**Calculated elastic constant C13, minimum direct gap and bulk modulus of crystals of space group P-4m2**

The table contains 16 crystals of space group P-4m2. For each crystal it shows the elastic constant C13, minimum direct gap and bulk modulus, calculated with PBE in VASP 6.6.1.

<table>
<tr><th>crystal</th><th>C13 (GPa)</th><th>minimum direct gap (eV)</th><th>bulk modulus (GPa)</th></tr>
<tr><td>Rb3K3Cu2O2</td><td>7</td><td>0.24</td><td>15</td></tr>
<tr><td>Al2GaInSb4</td><td>33</td><td>0.28</td><td>45</td></tr>
<tr><td>B2PN</td><td>108</td><td>0.48</td><td>221</td></tr>
<tr><td>InBP2</td><td>62</td><td>0.49</td><td>93</td></tr>
<tr><td>SnC3</td><td>115</td><td>0.57</td><td>197</td></tr>
<tr><td>Al3Sb2As</td><td>39</td><td>0.75</td><td>54</td></tr>
<tr><td>MgSnN2</td><td>96</td><td>0.76</td><td>124</td></tr>
<tr><td>RbScCdN2</td><td>10</td><td>1.32</td><td>45</td></tr>
<tr><td>YInN2</td><td>98</td><td>1.39</td><td>113</td></tr>
<tr><td>GeC3</td><td>123</td><td>1.40</td><td>250</td></tr>
<tr><td>Al4AsP3</td><td>58</td><td>1.52</td><td>79</td></tr>
<tr><td>Be2TeS</td><td>45</td><td>1.65</td><td>70</td></tr>
<tr><td>ScInN2</td><td>111</td><td>1.82</td><td>130</td></tr>
<tr><td>RbScZnN2</td><td>14</td><td>1.86</td><td>52</td></tr>
<tr><td>MgZnO2</td><td>108</td><td>1.89</td><td>122</td></tr>
<tr><td>RbMgScN2</td><td>10</td><td>2.14</td><td>46</td></tr>
</table>

The bulk modulus is highest for GeC3, at 250 GPa, and lowest for Rb3K3Cu2O2, at 15 GPa. In general, the bulk modulus is higher where the elastic constant C13 is higher, although there are exceptions. Al2GaInSb4 and RbMgScN2 do not follow this tendency. Al2GaInSb4 has the higher elastic constant C13 (33 GPa against 10 GPa), but its bulk modulus is lower (45 GPa against 46 GPa). For the 4 crystals that contain rubidium, the mean bulk modulus is 40 GPa, compared with 125 GPa for the others.

This type of calculation does not establish that all of these crystals can be made, and some of them have never existed outside calculations.